We calculated the elastic constant C12 and mean nearest-neighbour distance of 10 crystals with the rock-salt structure with PET-OMat-S, using UPET. The results are collected in the table.

| crystal | C12 (GPa) | mean nearest-neighbour distance (Å) |
|---|---|---|
| BaS | 17 | 3.2289 |
| SnPb | 15 | 3.1645 |
| BiSe | 30 | 3.0722 |
| ZnTe | 33 | 2.8919 |
| CeS | 7 | 2.8472 |
| SrO | 46 | 2.6017 |
| LaO | 64 | 2.5807 |
| ZrN | 116 | 2.2979 |
| TaC | 151 | 2.2388 |
| TaN | 146 | 2.2094 |

The mean nearest-neighbour distance ranges from 2.2094 Å for TaN to 3.2289 Å for BaS. As a rule, the mean nearest-neighbour distance is smaller where the elastic constant C12 is higher, though the rule is not strict. One exception is BaS. Its elastic constant C12 is higher than that of CeS (17 GPa against 7 GPa), and still its mean nearest-neighbour distance, at 3.2289 Å, is larger than that of CeS, at 2.8472 Å.